For 12 crystals of space group Pm-3m I ran PBE calculations in VASP to get the volumes per atom. The values are in the table. Unlike the other columns, the mean atomic mass is not computed but read off the formula.

```
crystal  volume per atom (Å³)  mean atomic mass (u)
Cd2Te3                   35.9                 121.5
Zn6Bi                    30.4                  85.9
Y4C3                     18.6                  56.0
Pd4Os                    21.2                 123.2
RbTi6                    39.4                  53.2
Ru4B                     13.1                  83.0
Ca3Pb2                   42.1                 106.9
Sr4Bi                    57.7                 111.9
RbAg4                    41.2                 103.4
Al3InN4                   9.8                  31.5
BaCa3O4                  16.7                  40.2
TaF4                     12.6                  51.4
```

- Of all rows, Sr4Bi shows the largest volume per atom, at 57.7 Å³. The smallest volume per atom belongs to Al3InN4, at 9.8 Å³.
- The volume per atom and the mean atomic mass tend to rise together in this table, although a few rows break the pattern.
- I note RbAg4 as an exception. Against Pd4Os, it has the larger volume per atom (41.2 Å³ against 21.2 Å³), while its mean atomic mass is lower (103.4 u against 123.2 u).

With PBE, volumes tend to come out a little above measured values, which pushes densities a little down.